## Silicon-doped crystals that contain carbon: calculated substitution energy, distance to the site's neighbours and change in volume per atom

We calculate the substitution energy, distance to the site's neighbours and change in volume per atom of 12 silicon-doped crystals that contain carbon with PBEsol in the unnamed plane-wave code, and the table below gives the results.

```
crystal     crystal structure                                                              defect  substitution energy (eV)  mean distance to neighbours (Å)  change in volume (%)
TaC                 rock salt                                          Si-doped, cell of 54 atoms                       3.7                            2.402                  1.83
Ti6AlInC2              P4/mmm                                          Si-doped, cell of 40 atoms                      −0.4                            2.852                 −0.61
Hf2Ti4C3N3                 Cm                                          Si-doped, cell of 24 atoms                       3.3                            2.332                  4.50
CrMoCN                  P-6m2                                          Si-doped, cell of 32 atoms                       2.2                            2.262                  3.21
In2CS                    P3m1  Si-doped, +1% biaxial strain in the (0001) plane, cell of 36 atoms                       0.6                            1.799                 −0.55
Ti2GaC               P6_3/mmc                                          Si-doped, cell of 32 atoms                      −0.3                            2.903                 −0.70
Zr8C3N5                    Cm                                          Si-doped, cell of 48 atoms                       3.3                            2.463                  1.98
LiC2O2                   C2/m                                          Si-doped, cell of 50 atoms                      −0.2                            1.562                  1.47
Ti5Al2C3                 R-3m                                          Si-doped, cell of 40 atoms                      −0.6                            2.927                 −0.88
Nb2GaC               P6_3/mmc                                          Si-doped, cell of 32 atoms                      −0.1                            2.941                 −0.51
TaCr3CN3                 P3m1                                          Si-doped, cell of 32 atoms                       2.5                            2.307                  3.33
Ti8C5                    R-3m                                          Si-doped, cell of 26 atoms                       3.6                            2.304                  3.67
```

We see change in volume per atom and substitution energy move together in most rows: a crystal with a larger change in volume per atom usually has a higher substitution energy. The tendency does not hold for Si-doped TaCr3CN3 and Si-doped TaC. Although Si-doped TaCr3CN3 has the larger change in volume per atom of the two, 3.33 % against 1.83 %, its substitution energy of 2.5 eV is lower than the 3.7 eV of Si-doped TaC. For the remaining crystals the mean substitution energy is 0.8 eV, while for the 4 that contain nitrogen it is 2.8 eV.

The defects are neutral, and their energies refer to atoms exchanged with the pure elements.